For 20 crystals that contain lead, we collect here the density, mean nearest-neighbour distance and formation energy as calculated with HSE06 using VASP 6.6.1. The mean atomic mass in the table requires no calculation, since it follows from the formula.

```
crystal             mean atomic mass (u)  density (g/cm³)  mean nearest-neighbour distance (Å)  formation energy (eV/atom)
Li8SnPbO8 (Amm2)                   28.30              4.4                                1.950                     −1.7970
SiPbO4 (F-43m)                     49.88              3.5                                1.671                     −1.5968
SrGe2PbO6 (R-3m)                   53.61              8.0                                2.064                     −1.8289
CaPbP2 (I-42d)                     77.31              4.3                                2.655                     −0.3067
Zn4Ge2SnPbAs8 (C2)                 83.25              5.7                                2.475                     −0.2163
Ga2CdPbAs4 (I-42m)                 94.84              6.0                                2.530                     −0.2302
CsPbBr3 (Pnma)                    115.96              4.9                                3.125                     −1.4650
MgHgPb2As4 (I-4)                  117.37              6.6                                2.651                     −0.0836
ZnHgPbSe3 (P3m1)                  118.35              6.5                                2.640                     −0.4707
PbS (rock salt)                   119.63              7.5                                2.983                     −0.5514
CsPbIBr2 (Pmn2_1)                 125.36              4.9                                3.190                     −1.3737
HfPb2Se4 (I4/mmm)                 129.82              7.5                                2.669                     −0.7550
TlPbBr3 (R-3c)                    130.26              5.6                                3.071                     −1.0147
TlPbBr3 (I4/mcm)                  130.26              5.6                                3.099                     −1.0049
Pb2SeS (R-3m)                     131.36              7.8                                3.016                     −0.5785
Pb2SeS (P4/mmm)                   131.36              7.8                                3.036                     −0.5699
CsPbI3 (Pnma)                     144.16              5.0                                3.340                     −1.2168
Pb3TeSe2 (P2/m)                   151.19              8.1                                3.118                     −0.5451
BaSrPb4 (P2_1/m)                  175.62              8.0                                3.198                     −0.4995
BaPb2 (CdI2 type)                 183.91              8.1                                3.242                     −0.5716
```

The mean nearest-neighbour distance spans from 1.671 Å for SiPbO4 up to 3.340 Å for CsPbI3. There is a general trend for the mean atomic mass to be higher where the mean nearest-neighbour distance is larger. Not every crystal follows this pattern. Compare CsPbBr3 and HfPb2Se4, whose mean nearest-neighbour distance values are 3.125 Å and 2.669 Å, respectively. Although the mean nearest-neighbour distance of CsPbBr3 is larger, its mean atomic mass (115.96 u) is lower than that of HfPb2Se4 (129.82 u).